# Mean nearest-neighbour distance and minimum direct gap of crystals that contain nitrogen

Calculated mean nearest-neighbour distance and minimum direct gap for 12 crystals that contain nitrogen. Method revTPSS, program VASP 6.6.1. The mean atomic mass column comes from the formula, not from the calculations.

| crystal | structure | mean atomic mass (u) | mean nearest-neighbour distance (Å) | minimum direct gap (eV) |
|---|---|---|---|---|
| AlB2PN2 | I-4m2 | 18 | 1.7751 | 1.218 |
| Al2In3BN6 | Cm | 41 | 1.8539 | 0.752 |
| Mg4ZrSi2SnN8 | P1 | 30 | 1.8726 | 2.772 |
| AlN | wurtzite | 20 | 1.8942 | 4.109 |
| MgGeN2 | P2_1/c | 31 | 1.9052 | 2.478 |
| Y2AlGa3N6 | Cm | 42 | 1.9781 | 1.779 |
| ScGaN2 | P3m1 | 36 | 1.9957 | 2.002 |
| SrTiN2 | P4/nmm | 41 | 2.0851 | 0.839 |
| GaN | NiAs type | 42 | 2.1327 | 1.577 |
| Sc2AlN3 | P-3m1 | 26 | 2.1703 | 1.851 |
| SrZn2N2 | P-3m1 | 49 | 2.2381 | 0.446 |
| Ca3BiN | Pm-3m | 69 | 2.6550 | 0.374 |

AlN has the largest minimum direct gap in the table, 4.109 eV. Ca3BiN has the smallest, 0.374 eV. In most rows a higher mean atomic mass goes with a smaller minimum direct gap. MgGeN2 and AlB2PN2 go against the trend. Mean atomic mass: 31 u and 18 u. Minimum direct gap: 2.478 eV and 1.218 eV, so the minimum direct gap of MgGeN2 is larger.